We start from a table of 9 crystals of space group Imm2 that contain oxygen. The columns give the band gap and formation energy, which were obtained from PBE calculations run in VASP. One column is different: the mean atomic mass is simply taken from the formula of each crystal.

| crystal | band gap (eV) | mean atomic mass (u) | formation energy (eV/atom) |
|---|---|---|---|
| Na2Bi2S3O | 0.22 | 72 | −0.7919 |
| BeCd2O3 | 0.49 | 47 | −1.4548 |
| Sr2OsS2O2 | 0.00 | 66 | −1.4830 |
| MgCd2O3 | 0.54 | 50 | −1.5403 |
| BaSrRu2O6 | 0.00 | 52 | −1.7643 |
| BaSrCuO3 | 0.00 | 56 | −1.9907 |
| Si2GeSnO8 | 2.22 | 31 | −2.0303 |
| TiTa2IrO8 | 0.00 | 61 | −2.3721 |
| NaLaTi2O6 | 2.07 | 35 | −3.0485 |

Now compare mean atomic mass with band gap. On the whole, the crystals with a higher mean atomic mass are the ones whose band gap is smaller. An exception appears with Na2Bi2S3O and BaSrRu2O6. Although Na2Bi2S3O has the higher mean atomic mass (72 u against 52 u), its band gap of 0.22 eV is larger than the 0.00 eV of BaSrRu2O6. The 3 crystals that contain strontium have a mean band gap of 0.00 eV. For the others, the mean is 0.92 eV.